For 8 crystals of space group R3m we calculated the volume per atom and net spin moment per atom with PBEsol, using VASP. The results are collected in the table below. The column for mean atomic mass requires no calculation, since it is fixed by the formula of each crystal.

| crystal | volume per atom (Å³) | mean atomic mass (u) | net moment per atom (μB) |
|---|---|---|---|
| Fe3PO7 | 11.8 | 28.23 | 1.364 |
| Mn2CdCuSb2 | 20.6 | 88.23 | 1.289 |
| GdYPt2Bi2 | 24.7 | 175.71 | 1.167 |
| TiCrNi2Sb2 | 16.8 | 76.79 | 0.653 |
| MnZn4Se5 | 22.8 | 71.13 | 0.500 |
| Pt2Re2SnSb | 19.2 | 167.18 | 0.362 |
| CoCu2Ag2 | 13.5 | 80.35 | 0.323 |
| LiFeNi3AgO8 | 9.9 | 33.91 | 0.016 |

Of the crystals considered, GdYPt2Bi2 has the largest volume per atom, at 24.7 Å³, whereas LiFeNi3AgO8, at 9.9 Å³, has the smallest. The volume per atom and the mean atomic mass broadly increase together across the table. This tendency is not without exceptions. MnZn4Se5 has a larger volume per atom than Pt2Re2SnSb (22.8 Å³ against 19.2 Å³), yet its mean atomic mass is lower (71.13 u against 167.18 u).